## Table of density of states near the Fermi level, maximum atomic spin moment and degree of spin polarisation near the Fermi level for crystals of three elements

The table holds calculated density of states near the Fermi level, maximum atomic spin moment and degree of spin polarisation near the Fermi level for 9 crystals of three elements. The method was WC, and the program was SIESTA 5.4.2. All structures were first relaxed. This was done with PBE.

```
crystal    structure  DOS within 0.2 eV of the Fermi level (states/eV per atom)  max. spin moment of an atom (μB)  degree of spin polarisation (%)
MnFe3Pd4      I4/mmm                                                      0.893                              3.77                               69
NiCuF4          Cmmm                                                      0.795                              1.62                                6
MnNi2Pt         Pmmm                                                      1.219                              3.44                               20
CrSbN         P4/nmm                                                      0.591                              0.12                               21
MnFe3Pt4      I4/mmm                                                      0.901                              3.59                               43
Fe2NiPt         Pmmm                                                      0.646                              2.80                               51
Mn3Fe2Ni5     P4/mmm                                                      0.952                              3.52                               64
Ta3Mn3Sb2       Pmm2                                                      0.651                              2.52                               31
Fe2Ni5Cu3     P4/mmm                                                      1.015                              2.87                               58
```

The maximum atomic spin moment ranges from 0.12 μB for CrSbN to 3.77 μB for MnFe3Pd4. As a rule, the maximum atomic spin moment is larger in the crystals whose degree of spin polarisation near the Fermi level is higher. The rule is not strict.

The trend has exceptions. One is Fe2NiPt. Its degree of spin polarisation near the Fermi level is 51 %, above the 20 % of MnNi2Pt. But its maximum atomic spin moment, 2.80 μB, is smaller than the 3.44 μB of MnNi2Pt. The mean maximum atomic spin moment is 3.37 μB for the 5 crystals that contain manganese. For the others it is 1.85 μB.